# Results for crystals that contain copper: c-axis Drude plasma energy and density

Using VASP at the PBEsol level, I obtained the c-axis Drude plasma energy and density of 13 crystals that contain copper, as listed below.

```json
[
  {"crystal": "TiCu", "structure": "P4/mmm", "c-axis Drude plasma energy (eV)": 5.6, "density (g/cm³)": 6.76},
  {"crystal": "Al4CuRh", "structure": "I422", "c-axis Drude plasma energy (eV)": 5.3, "density (g/cm³)": 5.10},
  {"crystal": "Cu2AuPdSn2", "structure": "I4mm", "c-axis Drude plasma energy (eV)": 4.9, "density (g/cm³)": 10.88},
  {"crystal": "CuAgPt", "structure": "P3m1", "c-axis Drude plasma energy (eV)": 6.0, "density (g/cm³)": 14.13},
  {"crystal": "Ti3Cu2Mo", "structure": "P4/mmm", "c-axis Drude plasma energy (eV)": 3.6, "density (g/cm³)": 7.01},
  {"crystal": "Cu2Ag", "structure": "P4/nmm", "c-axis Drude plasma energy (eV)": 8.2, "density (g/cm³)": 9.46},
  {"crystal": "Cu3Pt", "structure": "R-3m", "c-axis Drude plasma energy (eV)": 6.4, "density (g/cm³)": 12.76},
  {"crystal": "Al3NiCuPt", "structure": "P3m1", "c-axis Drude plasma energy (eV)": 5.0, "density (g/cm³)": 8.48},
  {"crystal": "SrCu2Sb2", "structure": "P-3m1", "c-axis Drude plasma energy (eV)": 3.8, "density (g/cm³)": 6.36},
  {"crystal": "Cu4Mo", "structure": "I4/m", "c-axis Drude plasma energy (eV)": 3.4, "density (g/cm³)": 9.48},
  {"crystal": "LiCu", "structure": "P4/mmm", "c-axis Drude plasma energy (eV)": 7.1, "density (g/cm³)": 4.75},
  {"crystal": "InCu5", "structure": "P-62m", "c-axis Drude plasma energy (eV)": 8.8, "density (g/cm³)": 9.29},
  {"crystal": "ScCu3", "structure": "I4/mmm", "c-axis Drude plasma energy (eV)": 3.8, "density (g/cm³)": 7.15}
]
```

In this table InCu5 has the highest c-axis Drude plasma energy, 8.8 eV, and Cu4Mo the lowest, 3.4 eV. Sorting the crystals by density does not bring their c-axis Drude plasma energy into any recognisable order. Nearly the same density does not mean the same c-axis Drude plasma energy here: Cu2Ag has 9.46 g/cm³ and 8.2 eV, Cu4Mo has 9.48 g/cm³ and 3.4 eV.